Films that contain silicon: surface energy, mean nearest-neighbour distance and work function

For 11 films that contain silicon, we worked out the surface energy, mean nearest-neighbour distance and work function. The method was r2SCAN, and the program was the unnamed code. The table shows the values.

| crystal | crystal structure | film | surface energy (J/m²) | mean nearest-neighbour distance (Å) | work function (eV) |
|---|---|---|---|---|---|
| LaSi(010) | Pnma | 7.9 Å | 0.87 | 2.757 | 2.8 |
| TiSi(010) | Cmmm | 12.3 Å | 1.20 | 2.640 | 3.6 |
| BaPt4Si4(100) | I4/m | 16.9 Å | 1.27 | 2.478 | 4.2 |
| NiSi2(110) | fluorite | 9.6 Å | 1.28 | 2.299 | 4.8 |
| TiSiGe(010) | Fdd2 | 8.6 Å | 1.83 | 2.524 | 3.7 |
| NbSiAs(100) | P4/nmm | 8.7 Å | 1.98 | 2.574 | 4.5 |
| TiVSi4(010) | Amm2 | 5.2 Å | 2.04 | 2.458 | 4.6 |
| TaSi2(11-20) | P6_222 | 4.0 Å | 2.17 | 2.518 | 4.6 |
| Hf3Si2(101) | P4/mbm | 4.8 Å | 2.46 | 2.610 | 3.7 |
| Zr2WSi2(100) | P4/mbm | 10.0 Å | 2.66 | 2.578 | 3.9 |
| VCoSi(110) | half-Heusler | 7.7 Å | 2.95 | 2.248 | 4.4 |

The mean nearest-neighbour distance and the work function tend to move in opposite directions. A crystal with a larger mean nearest-neighbour distance usually has a smaller work function. Compare TaSi2(11-20) with VCoSi(110). The mean nearest-neighbour distance is larger for TaSi2(11-20) (2.518 Å) than for VCoSi(110) (2.248 Å). But the work function of TaSi2(11-20) (4.6 eV) is larger than that of VCoSi(110) (4.4 eV). The mean nearest-neighbour distance is largest for LaSi(010), at 2.757 Å. It is smallest for VCoSi(110), at 2.248 Å. TiSiGe(010) and TaSi2(11-20) have almost the same mean nearest-neighbour distance, 2.524 Å and 2.518 Å. But their work function is clearly different: 3.7 eV for TiSiGe(010) and 4.6 eV for TaSi2(11-20).